### Mean nearest-neighbour distance and band gap computed for films that contain phosphorus

This entry recorded the mean nearest-neighbour distance and band gap of 11 films that contain phosphorus. All values were calculated at the PBE level with the unnamed code.

| crystal | crystal structure | film | mean nearest-neighbour distance (Å) | band gap (eV) |
|---|---|---|---|---|
| ScPO4(100) | I-4 | 8.6 Å | 1.6025 | 2.59 |
| MgSiP2(110) | I-42d | 8.1 Å | 2.2927 | 1.10 |
| NiMoP2(10-10) | P6_3/mmc | 5.8 Å | 2.2996 | 0.00 |
| NiPb3P4(100) | I-42m | 11.9 Å | 2.3875 | 0.00 |
| In4P3N(11-20) | R3m | 8.1 Å | 2.3953 | 0.82 |
| Al6As5P(010) | Cm | 6.0 Å | 2.4313 | 0.41 |
| Ru2SbP(010) | Pmn2_1 | 19.4 Å | 2.4417 | 0.00 |
| NbP(110) | I4_1md | 3.5 Å | 2.4629 | 0.00 |
| LiMgP(10-10) | P-62m | 17.0 Å | 2.5399 | 0.45 |
| InP(110) | zinc blende | 8.4 Å | 2.5542 | 1.22 |
| In5As2P3(010) | Cm | 8.6 Å | 2.5775 | 1.03 |

The largest mean nearest-neighbour distance was calculated for In5As2P3(010), at 2.5775 Å, and the smallest mean nearest-neighbour distance for ScPO4(100), at 1.6025 Å. In these data, the band gap did not follow the mean nearest-neighbour distance in any recognisable way.